Table of ionisation energy and minimum direct gap, calculated with HSE06@PBE in GPAW, covering 12 films that contain tin. Structures were relaxed beforehand with PBE.

```
crystal,crystal structure,film,ionisation energy (eV),minimum direct gap (eV)
SnSe2(110),I-42d,13.4 Å,6.793,2.061
HfSnO4(100),Cmmm,13.7 Å,8.744,3.086
Cs2SnI4Br2(110),Imm2,6.9 Å,6.457,1.685
SiSnC2(110),I-42d,10.1 Å,5.607,1.361
CdMoSnO6(11-20),P312,8.0 Å,8.579,3.501
SnSiO4(100),P-42_1m,4.5 Å,9.304,4.312
GeSnTeS(11-20),R3m,6.3 Å,5.039,1.377
SnO2(001),rutile,8.1 Å,7.866,1.940
Si3Sn(11-20),R3m,"8.1 Å, H-capped",5.016,1.757
SnC(110),zinc blende,"3.6 Å, H-capped",5.523,4.149
Cs2SnCl6(111),Fm-3m,18.6 Å,7.879,4.035
Ge2SnTe2Se(11-20),P3m1,8.5 Å,5.005,1.204
```

The highest ionisation energy in the table is that of SnSiO4(100) (9.304 eV), the lowest that of Ge2SnTe2Se(11-20) (5.005 eV). The ionisation energy broadly follows the minimum direct gap: a larger minimum direct gap usually comes with a higher ionisation energy. Against the trend, SnC(110) has an ionisation energy of 5.523 eV, lower than the 7.866 eV of SnO2(001), even though its minimum direct gap of 4.149 eV is larger than the 1.940 eV of SnO2(001). Taking only the 4 crystals that contain oxygen gives a mean ionisation energy of 8.623 eV. All other entries give 5.915 eV.